## Crystals of space group Pm: volumes per atom

This exercise uses 9 crystals of space group Pm. Their volumes per atom come from calculations with PET-OMAD-S in UPET. The mean atomic mass was worked out from the formula. It is not a result of the calculations.

| crystal | volume per atom (Å³) | mean atomic mass (u) |
|---|---|---|
| Mg2ZnHgTe3Se | 30.579 | 97.0 |
| AlGaIn2Sb2As2 | 28.465 | 90.0 |
| NiCu8Ag6Pt | 13.634 | 88.1 |
| Zn2Cd4Se3S3 | 24.455 | 76.1 |
| AlGaSbAs | 25.776 | 73.3 |
| Ga3In2Sb3N8 | 14.848 | 57.3 |
| GeSn5N8 | 15.543 | 55.6 |
| Sc2NbVSi4 | 15.612 | 43.3 |
| Al2Ga2AsN3 | 13.351 | 38.8 |

The mean atomic mass and the volume per atom mostly rise together. A crystal with a higher mean atomic mass usually has a larger volume per atom. The trend has exceptions. One is NiCu8Ag6Pt. Its mean atomic mass is 88.1 u, above the 43.3 u of Sc2NbVSi4. But its volume per atom, 13.634 Å³, is smaller than the 15.612 Å³ of Sc2NbVSi4.